We calculated the substitution energy and maximum gap near the Fermi level of 12 phosphorus-doped crystals that contain sulfur with PBEsol, using GPAW 26.7.0, and the results are collected in the table.

```
crystal      crystal structure                                                              defect  substitution energy (eV)  max. gap near the Fermi level (eV)
MnS                       R-3m                                           P-doped, cell of 28 atoms                       1.2                                 0.2
Mn2SeS                    R-3m                                           P-doped, cell of 28 atoms                       0.7                                 0.2
Zn2CdTeS2                 P3m1                                           P-doped, cell of 36 atoms                       1.5                                 0.3
PtS                   P4_2/mmc    P-doped, −1% biaxial strain in the (001) plane, cell of 32 atoms                       0.6                                 0.5
Zn5TeS4                    R3m                                           P-doped, cell of 30 atoms                       1.8                                 0.8
Ag3AsS3                    R3c                                           P-doped, cell of 28 atoms                       0.0                                 0.8
Al2CS                      R3m                                           P-doped, cell of 28 atoms                      -0.9                                 0.9
Zn2Cd3Se2S3                 Cm                                           P-doped, cell of 30 atoms                       2.2                                 1.0
Zn3SeS2                 C222_1                                           P-doped, cell of 24 atoms                       2.1                                 1.4
Zn2SeS                   P-4m2  P-doped, −0.8% biaxial strain in the (001) plane, cell of 32 atoms                       1.9                                 1.5
KHS                     Pmc2_1                                           P-doped, cell of 24 atoms                       2.8                                 1.6
ZnS                        R3m                                           P-doped, cell of 30 atoms                       2.4                                 1.8
```

If we compare the substitution energy with the maximum gap near the Fermi level, we find that the two rise together for the most part. P-doped MnS does not fit this tendency: its substitution energy is higher than that of P-doped Al2CS (1.2 eV against -0.9 eV), yet its maximum gap near the Fermi level is smaller (0.2 eV against 0.9 eV).

Each defect is neutral, and its energy is for atoms exchanged with the pure elements.